# Table of lattice parameter a, formation energy, density and band gap for crystals of space group Pmc2_1

The data set covers 9 crystals of space group Pmc2_1. Their lattice parameter a, formation energy, density and band gap are computed values, from LDA calculations run in CP2K. Users should expect the LDA band gaps to be smaller, as a rule, than measured values. As is usual with LDA, the calculated volumes are likely to be a little smaller than measured ones, and the densities correspondingly a little high.

<table>
<tr><th>crystal</th><th>a (Å)</th><th>formation energy (eV/atom)</th><th>density (g/cm³)</th><th>band gap (eV)</th></tr>
<tr><td>Fe2SeS</td><td>3.27</td><td>-0.364</td><td>7.423</td><td>0.000</td></tr>
<tr><td>VCrAs2</td><td>3.22</td><td>-0.391</td><td>7.590</td><td>0.000</td></tr>
<tr><td>Sb2AsI2Cl</td><td>4.04</td><td>-0.458</td><td>5.635</td><td>0.352</td></tr>
<tr><td>Sb2PI2Cl</td><td>3.99</td><td>-0.430</td><td>5.396</td><td>0.362</td></tr>
<tr><td>Ge2SeS</td><td>3.68</td><td>-0.258</td><td>5.236</td><td>0.377</td></tr>
<tr><td>ZnCdTe2</td><td>4.39</td><td>-0.384</td><td>5.930</td><td>0.944</td></tr>
<tr><td>MgCdTe2</td><td>4.56</td><td>-0.588</td><td>4.875</td><td>1.423</td></tr>
<tr><td>MgZnSe2</td><td>4.05</td><td>-0.907</td><td>4.314</td><td>1.681</td></tr>
<tr><td>MgZnO2</td><td>3.26</td><td>-2.191</td><td>4.339</td><td>1.946</td></tr>
</table>

In most cases, the entries with a higher formation energy are also those with a higher density. The trend does not hold for Ge2SeS and VCrAs2. Although Ge2SeS has the higher formation energy of the two (-0.258 eV/atom versus -0.391 eV/atom), its density of 5.236 g/cm³ is lower than that of VCrAs2 (7.590 g/cm³).